### Formation energy and volume per atom in crystals that contain aluminium

Listed below are 11 crystals that contain aluminium with their formation energy and volume per atom, as computed with WC in SIESTA 5.4.2. Unlike the other columns, the mean atomic mass is obtained directly from the formula and not from the calculations.

```
crystal               formation energy (eV/atom)  mean atomic mass (u)  volume per atom (Å³)
AlIn3Sb4 (R3m)                            -0.071                 107.3                  33.7
AlGa3Sb3P (Cm)                            -0.169                  79.1                  26.9
Al2CuSe4 (spinel)                         -0.646                  61.9                  20.7
Al3Sn (Cmmm)                               0.156                  49.9                  19.4
Ti3AlSi (Pm-3m)                            0.120                  39.7                  19.0
Al4In2As3N3 (Cm)                          -0.522                  50.4                  17.7
Al5Mo (R32)                               -0.229                  38.5                  15.3
Ti2Al2Ni2CuRu (P4mm)                      -0.520                  54.0                  13.1
AlCo (R-3m)                               -0.238                  43.0                  12.0
TaAlO4 (I4_1md)                           -3.035                  45.3                  10.3
AlGaO3 (R3c)                              -2.542                  28.9                   9.2
```

Where the mean atomic mass is higher, the volume per atom is mostly larger too. Although Ti2Al2Ni2CuRu has a higher mean atomic mass than Ti3AlSi (54.0 u and 39.7 u), its volume per atom of 13.1 Å³ is smaller than the 19.0 Å³ of Ti3AlSi. The volume per atom is largest for AlIn3Sb4, at 33.7 Å³, and smallest for AlGaO3, at 9.2 Å³.